Below are the change in volume per atom and substitution energy of 8 iron-doped crystals that contain cobalt. We calculated them with MACE-MPA-0, using MACE.

| crystal | crystal structure | defect | change in volume (%) | substitution energy (eV) |
|---|---|---|---|---|
| CoPtSi4 | R-3m | Fe-doped, cell of 24 atoms | -0.100 | 0.420 |
| YCo2B2 | I4/mmm | Fe-doped, cell of 25 atoms | 0.276 | 0.201 |
| Co2NiIrSi4 | Pm | Fe-doped, cell of 32 atoms | -0.079 | 0.166 |
| Co | hcp | Fe-doped, cell of 36 atoms | 0.357 | 0.099 |
| TaCo2 | cubic Laves | Fe-doped, cell of 24 atoms | 0.276 | -0.001 |
| HfCo2 | cubic Laves | Fe-doped, cell of 24 atoms | 0.411 | -0.013 |
| Mn2Co21B6 | Fm-3m | Fe-doped, cell of 29 atoms | 0.348 | -0.035 |
| CrCo2Si | Heusler | Fe-doped, cell of 32 atoms | -0.336 | -0.204 |

The largest change in volume per atom belongs to Fe-doped HfCo2, with 0.411 %. The smallest change in volume per atom belongs to Fe-doped CrCo2Si, with -0.336 %. Knowing the substitution energy of a crystal here does not help to guess its change in volume per atom. For the 3 crystals that contain silicon, the change in volume per atom averages -0.172 %. For all the others it averages 0.334 %. We treat neutral defects only. Their energies refer to exchange of atoms with the pure elements.